For 7 crystals that contain bromine, the table gives the maximum zone-centre phonon frequency without LO shift, band gap and mean nearest-neighbour distance as calculated with r2SCAN in VASP 6.6.1.

| crystal | structure | max. phonon at Γ, no LO shift (cm⁻¹) | band gap (eV) | mean nearest-neighbour distance (Å) |
|---|---|---|---|---|
| InP2BrO4 | P4/mmm | 604 | 0.0 | 2.139 |
| CaPbPBr | Pmm2 | 301 | 0.2 | 2.738 |
| Sc3C2Br | P-3m1 | 614 | 0.9 | 2.386 |
| Mg4PBr5 | P-62m | 386 | 2.6 | 2.562 |
| PbBr2 | rutile | 150 | 3.0 | 3.030 |
| BaIBr | half-Heusler | 93 | 4.6 | 3.498 |
| CsKBr2 | P-3m1 | 126 | 4.9 | 3.419 |

The band gap is largest for CsKBr2 and smallest for InP2BrO4: 4.9 eV against 0.0 eV. Crystals with a larger mean nearest-neighbour distance mostly have a larger band gap as well. Compare CaPbPBr and Sc3C2Br. The mean nearest-neighbour distance of CaPbPBr is larger, 2.738 Å against 2.386 Å, but its band gap is smaller: 0.2 eV against 0.9 eV. On average, the band gap is 0.9 eV for the 3 crystals that contain phosphorus and 3.4 eV for the others.